Surface energy and mean nearest-neighbour distance across films that contain iridium

We collect here the surface energy and mean nearest-neighbour distance of 8 films that contain iridium. MACE-MPA-0 calculations in MACE provide every value.

| crystal | crystal structure | film | surface energy (J/m²) | mean nearest-neighbour distance (Å) |
|---|---|---|---|---|
| CoIrSiGe(100) | P2_1 | 4.7 Å | 1.2 | 2.429 |
| IrRuO4(100) | P-42_1m | 4.5 Å | 1.5 | 1.922 |
| IrRu(110) | P4/mmm | 9.5 Å | 2.9 | 2.629 |
| PtIr(010) | Pmmn | 11.6 Å | 2.4 | 2.680 |
| RhIrO4(010) | Cmmm | 12.7 Å | 0.8 | 1.966 |
| NiIrSi2(010) | Pmc2_1 | 11.9 Å | 2.4 | 2.315 |
| Co5Ir(010) | Cmmm | 5.3 Å | 2.7 | 2.509 |
| ZnIr2B2(101) | I4/mmm | 11.5 Å | 1.9 | 2.173 |

On the whole, the mean nearest-neighbour distance grows with the surface energy: where the surface energy is higher, the mean nearest-neighbour distance is mostly larger too. ZnIr2B2(101) and CoIrSiGe(100) run against this trend: ZnIr2B2(101) has the higher surface energy (1.9 J/m² against 1.2 J/m²), yet its mean nearest-neighbour distance is smaller, 2.173 Å against 2.429 Å. The mean nearest-neighbour distance ranges from 1.922 Å for IrRuO4(100) to 2.680 Å for PtIr(010).